The following table contains the calculated longitudinal speed of sound, density and minimum optical phonon frequency for 13 crystals that contain silver. All values were obtained with EAM in LAMMPS 22 Jul 2025.

```
crystal	structure	longitudinal speed of sound (km/s)	density (g/cm³)	min. optical phonon at Γ (cm⁻¹)
Ag5Au4	I4/mmm	3.37	14.52	70.88
CoAgAu2	Pmm2	3.74	15.00	65.90
AlAg8	I4/mmm	3.80	9.66	89.48
Cu2AgAu	Pmm2	3.81	12.17	62.63
NiCu5AgPt	Pmm2	3.82	11.21	90.46
Cu2AgPt	R3m	3.89	12.89	54.88
ZrAg5	F-43m	4.04	9.56	-31.82
MgAg2	cubic Laves	4.11	6.80	25.33
CoCu2Ag	P2	4.26	9.17	52.53
NiAg	P4/mmm	4.32	9.51	148.11
TiCu4Ag	F-43m	4.64	8.18	56.98
Co4Ag	C2	4.95	9.16	60.99
Ag2Mo5	Fmmm	5.37	10.11	36.64
```

With 15.00 g/cm³, CoAgAu2 showed the highest density of all entries. At the other end, the density of MgAg2 was 6.80 g/cm³. Crystals with a higher density generally had a lower longitudinal speed of sound, although the trend was not strict.

An exception was Ag2Mo5, whose density of 10.11 g/cm³ exceeded the 6.80 g/cm³ of MgAg2, while its longitudinal speed of sound of 5.37 km/s was higher than the 4.11 km/s of MgAg2. The mean density was 13.90 g/cm³ among the 3 crystals that contain gold and 9.62 g/cm³ among those that did not. Imaginary frequencies were given as negative entries in the phonon table, and they showed that the structure was not stable as modelled.